## Calculated work function and net spin moment per atom of films that contain cobalt

For 17 films that contain cobalt, the work function and net spin moment per atom were calculated with the unnamed code at the PBEsol level. The results are given in the table.

```
crystal            crystal structure                     film  work function (eV)  net moment per atom (μB)
Fe2Co(010)                         –   8 Å, Fe at the surface               5.011                      2.32
MnCo3(110)                    P4/mmm                    3.9 Å               4.885                      2.19
MnFe2Co3Ni(100)                    –  10 Å, Mn at the surface               4.340                      2.06
FeCo6(11-20)                    R-3m                    3.7 Å               4.404                      1.94
Mn4Fe9Co2(001)                     –  13 Å, Co at the surface               4.429                      1.83
Co3Rh(311)                Cu3Au type                    5.4 Å               4.611                      1.60
FeCoRu(010)                        –   8 Å, Ru at the surface               5.085                      1.39
CoRh(010)                       Amm2                    3.7 Å               4.917                      1.35
AlFe2Co(110)                       –   8 Å, Co at the surface               5.014                      1.31
Mn3Co3Br2F10(100)                  –  10 Å, Br at the surface               5.309                      1.29
Mn2CoNiP2(010)                P2_1/m                    3.4 Å               4.628                      1.19
CoRu(001)                       Cmcm                    7.8 Å               5.154                      0.57
FeCoB2(100)                    I-4m2                    7.3 Å               5.063                      0.37
La2Co3(110)                     Cmce                    6.4 Å               3.098                      0.34
AlCo3Ru2(001)                      –  12 Å, Al at the surface               4.729                      0.30
CoRu3Mo3(11-20)                  R3m                    4.0 Å               4.240                      0.17
Ti2Co(100)                    I4/mmm                   11.8 Å               3.855                      0.16
```

Of all entries, Mn3Co3Br2F10(100) has the largest work function and La2Co3(110) the smallest, with 5.309 eV and 3.098 eV respectively. For the crystals listed, the work function does not follow the net spin moment per atom in any evident way.